Minimum optical phonon frequency and mean nearest-neighbour distance in a set of crystals of space group R3m that contain carbon

Listed here are 9 crystals of space group R3m that contain carbon together with their minimum optical phonon frequency and mean nearest-neighbour distance, each value having been calculated at the PET-MAD-S 1.6 level in UPET.

```
crystal     min. optical phonon at Γ (cm⁻¹)  mean nearest-neighbour distance (Å)
ZrSi8SnC10                               27                                 1.91
Ti4WC2N3                                 76                                 2.12
ZrNb4C2N3                                88                                 2.22
HfNbC                                   142                                 2.21
NbWC                                    143                                 2.14
ZrNbC                                   150                                 2.22
Si3C                                    164                                 2.02
VWPC                                    211                                 2.19
TiNbC                                   218                                 2.13
```

In these data the mean nearest-neighbour distance shows no consistent dependence on the minimum optical phonon frequency. Descending one group, as in TiNbC 2.13 Å, ZrNbC 2.22 Å, HfNbC 2.21 Å, the mean nearest-neighbour distance neither rises nor falls consistently.